## Calculated band gap and lattice parameter a of crystals of space group Fd-3m that contain oxygen

The table lists the band gap and lattice parameter a of 11 crystals of space group Fd-3m that contain oxygen. All values were calculated with r2SCAN in GPAW 26.7.0.

<table>
<tr><th>crystal</th><th>band gap (eV)</th><th>a (Å)</th></tr>
<tr><td>CsOs2O6</td><td>0.000</td><td>10.13</td></tr>
<tr><td>SiO2</td><td>6.045</td><td>7.44</td></tr>
<tr><td>KAlO2</td><td>3.684</td><td>8.01</td></tr>
<tr><td>NaTaO3</td><td>3.224</td><td>10.41</td></tr>
<tr><td>CsAlO2</td><td>5.314</td><td>8.15</td></tr>
<tr><td>Os2Bi2O7</td><td>0.000</td><td>10.34</td></tr>
<tr><td>Ru2Bi2O7</td><td>0.000</td><td>10.28</td></tr>
<tr><td>RbAlO2</td><td>4.219</td><td>8.05</td></tr>
<tr><td>TiO2</td><td>3.796</td><td>8.36</td></tr>
<tr><td>Cu2O</td><td>1.262</td><td>8.42</td></tr>
<tr><td>TaTlO3</td><td>0.522</td><td>10.66</td></tr>
</table>

Where the lattice parameter a is larger, the band gap is usually smaller. NaTaO3 and CsOs2O6 go against this. NaTaO3 has the larger lattice parameter a (10.41 Å against 10.13 Å), yet its band gap is larger (3.224 eV against 0.000 eV). TiO2 and Cu2O are almost level in lattice parameter a, at 8.36 Å and 8.42 Å. In band gap they are well apart, at 3.796 eV and 1.262 eV. Averaged over the 3 crystals that contain aluminium, the lattice parameter a is 8.07 Å. For the others it is 9.51 Å. The largest lattice parameter a belongs to TaTlO3 (10.66 Å), the smallest lattice parameter a to SiO2 (7.44 Å).